## Table: ionisation energy and band gap of films with (10-11) faces

We ran PBE calculations in VASP for 12 films with (10-11) faces. The table gives the resulting ionisation energy and band gap for each of them.

\begin{tabular}{lrrrr}
\hline
crystal & crystal structure & film & ionisation energy (eV) & band gap (eV) \\
\hline
Ca2Zn3SnSb4(10-11) & – & 14 Å, Sn at the surface & 3.7 & 0.4 \\
Rb2O(10-11) & R-3m & 7.3 Å & 1.8 & 0.4 \\
Ca2Zn3CdSb4(10-11) & – & 14 Å, Cd at the surface & 3.9 & 0.4 \\
Ca2MgZn3Sb4(10-11) & – & 14 Å, Mg at the surface & 3.5 & 0.5 \\
BaCd2Sb2(10-11) & P-3m1 & 3.7 Å & 3.9 & 0.7 \\
BaMg2Sb2(10-11) & P-3m1 & 11.2 Å & 4.6 & 0.8 \\
Al4C3(10-11) & R-3m & 5.8 Å & 4.3 & 1.7 \\
Li2Nb2SO5(10-11) & – & 9 Å, S at the surface & 7.0 & 2.5 \\
C(10-11) & P6\_3/mmc & 4.8 Å, H-capped & 3.9 & 3.0 \\
Al2O3(10-11) & R-3c & 9.9 Å & 7.1 & 3.6 \\
LiNbO3(10-11) & R-3 & 17.3 Å & 7.4 & 3.7 \\
NaNbO3(10-11) & R-3 & 4.5 Å & 6.5 & 3.9 \\
\hline
\end{tabular}

In most cases, the crystal with the larger band gap also has the higher ionisation energy. This does not hold for C(10-11) and BaMg2Sb2(10-11). The band gap of C(10-11) is larger (3.0 eV against 0.8 eV), but its ionisation energy of 3.9 eV is lower than the 4.6 eV of BaMg2Sb2(10-11). The tendency also breaks down for Ca2MgZn3Sb4(10-11) and Ca2Zn3CdSb4(10-11). Although Ca2MgZn3Sb4(10-11) has a larger band gap than Ca2Zn3CdSb4(10-11), 0.5 eV versus 0.4 eV, its ionisation energy of 3.5 eV is lower than the 3.9 eV of Ca2Zn3CdSb4(10-11). Looking at the ionisation energy column, the values range from 1.8 eV for Rb2O(10-11) up to 7.4 eV for LiNbO3(10-11).